# Table of density and maximum zone-centre phonon frequency without LO shift for crystals that contain tantalum

In the following table you will find 10 crystals that contain tantalum together with their density and maximum zone-centre phonon frequency without LO shift. All of these numbers were calculated with PET-OMat-S in UPET.

\begin{tabular}{lrr}
\hline
crystal & density (g/cm³) & max. phonon at Γ, no LO shift (cm⁻¹) \\
\hline
Ta3Te4 (C2/m) & 10.4 & 203.31 \\
Ta3Mo2 (I4/mmm) & 14.3 & 219.57 \\
TaGe2 (P6\_222) & 11.0 & 237.67 \\
TaCu3S4 (P-43m) & 4.9 & 411.50 \\
TiTaMo (Imma) & 10.6 & 424.60 \\
ZrHf2TaN4 (Cmmm) & 12.4 & 520.05 \\
TaW2CN2 (Amm2) & 15.3 & 642.92 \\
HfTa4W2C7 (R3m) & 14.4 & 676.31 \\
TiTa2MoO8 (Imm2) & 7.3 & 756.94 \\
TaRuGePbO6 (F-43m) & 8.6 & 786.55 \\
\hline
\end{tabular}

The highest density in the table belongs to TaW2CN2, at 15.3 g/cm³, and the lowest to TaCu3S4, at 4.9 g/cm³. Knowing the maximum zone-centre phonon frequency without LO shift of a crystal in this table tells me little about its density.